# Crystals of four elements, band gap on the k-point mesh, formation energy, net spin moment per atom and volume per atom

I ran PBE+U calculations in VASP on 10 crystals of four elements to get their band gap on the k-point mesh, formation energy, net spin moment per atom and volume per atom. The table gives the results. Gaps under 0.1 eV are given as zero.

```
crystal	gap on the k-point mesh (eV)	formation energy (eV/atom)	net moment per atom (μB)	volume per atom (Å³)
CrCoSbO6 (P4_2nm)	0.4	-1.75	0.2	10.7
NaMn2SbO6 (P4mm)	0.0	-1.72	0.6	11.8
Y2Al2Co2O9 (Pbam)	1.6	-2.79	0.0	12.3
V2CrO3F6 (Cc)	2.1	-2.78	0.3	13.3
Nb2Mn2PbO9 (Cmc2_1)	0.0	-2.38	0.6	13.6
MnMoBiO6 (C2)	0.4	-1.88	0.4	13.8
CoAg2Si2O6 (Fdd2)	1.6	-2.07	0.3	14.1
Na2Tl2Fe2O7 (P-3m1)	0.0	-1.17	0.5	16.7
Sr4Cr6SO16 (C2)	1.3	-2.39	0.0	17.5
Cs4MnFe3F12 (R-3m)	3.5	-2.83	0.1	17.6
```

As a rule, a larger band gap on the k-point mesh goes with a smaller net spin moment per atom in this table. An exception I find is V2CrO3F6, whose band gap on the k-point mesh (2.1 eV) is larger than that of Sr4Cr6SO16 (1.3 eV) while its net spin moment per atom (0.3 μB) is larger than that of Sr4Cr6SO16 (0.0 μB). Mean net spin moment per atom: 0.4 μB over the 4 crystals that contain manganese, 0.2 μB over the rest.